9 crystals of space group C2/m were calculated with G0W0@PBEsol in VASP 6.6.1. The table gives their band gaps. Before the calculations, each structure was relaxed using PBEsol. Mean atomic mass needs no calculation. The formula fixes it.

```
crystal      band gap (eV)  mean atomic mass (u)
Sc2Si2O7               7.3                 23.46
Si3GeO8                6.6                 23.74
Ga2Si2O7               6.0                 27.96
Li2CdGeO4              3.7                 32.86
In2Si2O7               5.0                 36.16
Cs2LiGaH4F2            4.7                 38.45
Cd2As2O7               3.5                 44.24
Ta2ZnO6                5.7                 58.14
Cs2PdPt2S4             2.1                 98.96
```

Where the mean atomic mass is higher, the band gap is usually smaller. Ta2ZnO6 and Li2CdGeO4 go against this: Ta2ZnO6 has the higher mean atomic mass (58.14 u against 32.86 u), yet its band gap is larger, 5.7 eV against 3.7 eV.